Outward shift of the neighbours, maximum shift of a host atom and defect formation energy of point defects in crystals that contain indium

Each row of the table belongs to one of 7 point defects in crystals that contain indium and shows its outward shift of the neighbours, maximum shift of a host atom and defect formation energy, as the unnamed code calculates them with LDA.

| crystal | crystal structure | defect | mean outward shift of neighbours (Å) | max. shift of a host atom (Å) | defect formation energy (eV) |
|---|---|---|---|---|---|
| AlGaInAs3 | Cm | As vacancy (next to 2 Al and 2 In), cell of 35 atoms | -0.249 | 0.55 | 2.73 |
| Al3GaIn2As6 | C2/m | In vacancy, cell of 35 atoms | -0.069 | 0.45 | 1.11 |
| ScZnInO4 | R3m | Zn-on-In antisite, cell of 28 atoms | -0.038 | 0.08 | 2.85 |
| Ti2InAg | P4mm | Ag vacancy, cell of 31 atoms | -0.037 | 0.11 | 1.14 |
| Ga2In3As2P3 | Imm2 | Ga-on-P antisite (site 2 of 3), cell of 30 atoms | 0.043 | 0.07 | 2.12 |
| Sc3InN4 | Pm-3m | In-on-Sc antisite, cell of 32 atoms | 0.055 | 0.08 | 4.68 |
| YIn3N4 | Pm-3m | Y vacancy, cell of 31 atoms | 0.060 | 0.06 | 9.89 |

The outward shift of the neighbours ranges from -0.249 Å for the As vacancy in AlGaInAs3 to 0.060 Å for the Y vacancy in YIn3N4. Crystals with a larger outward shift of the neighbours mostly have a smaller maximum shift of a host atom. The tendency does not hold for the Ag vacancy in Ti2InAg and the Zn-on-In antisite in ScZnInO4. Although the Ag vacancy in Ti2InAg has a larger outward shift of the neighbours (-0.037 Å against -0.038 Å), its maximum shift of a host atom is larger than that of the Zn-on-In antisite in ScZnInO4 (0.11 Å against 0.08 Å). Splitting the table, we find a mean outward shift of the neighbours of -0.092 Å for the 3 crystals that contain gallium and of 0.010 Å for all others. The defects are neutral, and their energies refer to atoms exchanged with the pure elements.